Here we look at 6 point defects in crystals that contain nickel. For each one, the change in volume per atom, distance to the site's neighbours and maximum gap near the Fermi level were computed with PBEsol, using VASP 6.6.1, and the results are collected in the table.

\begin{tabular}{lrrrrr}
\hline
crystal & crystal structure & defect & change in volume (\%) & mean distance to neighbours (Å) & max. gap near the Fermi level (eV) \\
\hline
Mg3NiF8 & P2/m & 6.25\% O & 0.5 & 1.992 & 2.53 \\
NiO & R-3m & P-doped, cell of 28 atoms & 3.0 & 2.133 & 0.28 \\
BaNiO3 & P6\_3mc & Pd-doped, cell of 30 atoms & 2.3 & 1.996 & 1.05 \\
NiWO4 & P2/c & Fe-doped, cell of 24 atoms & 1.0 & 2.027 & 0.29 \\
KNiPS4 & P4\_2/mnm & Cs-doped, cell of 28 atoms & 4.0 & 3.552 & 0.92 \\
VCoNiSi3 & R3m & Ta-doped, cell of 24 atoms & 1.8 & 2.376 & 0.35 \\
\hline
\end{tabular}

Start by finding the ends of the range. Cs-doped KNiPS4 has the largest change in volume per atom in the table, 4.0 %, and Mg3NiF8 with 6.25% O has the smallest change in volume per atom, 0.5 %. As a rough rule, crystals with a larger distance to the site's neighbours also tend to have a larger change in volume per atom. Fe-doped NiWO4 and Pd-doped BaNiO3 run against this tendency. Fe-doped NiWO4 has the larger distance to the site's neighbours of the two (2.027 Å and 1.996 Å), while its change in volume per atom is smaller (1.0 % and 2.3 %). For Mg3NiF8 with 6.25% O, the distance to the site's neighbours is 1.992 Å and the change in volume per atom is 0.5 %. For Pd-doped BaNiO3, the distance to the site's neighbours is 1.996 Å, close to that of Mg3NiF8 with 6.25% O, but the change in volume per atom is 2.3 %.